### Mean nearest-neighbour distance and density for a set of crystals of space group C222_1

The mean nearest-neighbour distance and density given here for 6 crystals of space group C222_1 came from rev-vdW-DF2 calculations run in CP2K. Mean atomic masses were taken from the formulas, not from the calculations.

| crystal | mean nearest-neighbour distance (Å) | mean atomic mass (u) | density (g/cm³) |
|---|---|---|---|
| In3As2P | 2.621 | 87.5 | 5.089 |
| AlGa2Sb2As | 2.575 | 80.8 | 4.816 |
| AlGa2AsP2 | 2.402 | 50.5 | 3.866 |
| SiSe2 | 2.315 | 62.0 | 3.617 |
| SiS2 | 2.146 | 30.7 | 2.168 |
| AlGa2AsN2 | 2.053 | 44.9 | 5.053 |

The mean nearest-neighbour distance was largest for In3As2P and smallest for AlGa2AsN2, with values of 2.621 Å and 2.053 Å. Where the mean atomic mass was higher, the mean nearest-neighbour distance was mostly larger too. An example that did not follow was SiSe2 against AlGa2AsP2. The mean atomic mass was 62.0 u for SiSe2 and 50.5 u for AlGa2AsP2, yet the mean nearest-neighbour distance of SiSe2 (2.315 Å) was smaller than that of AlGa2AsP2 (2.402 Å).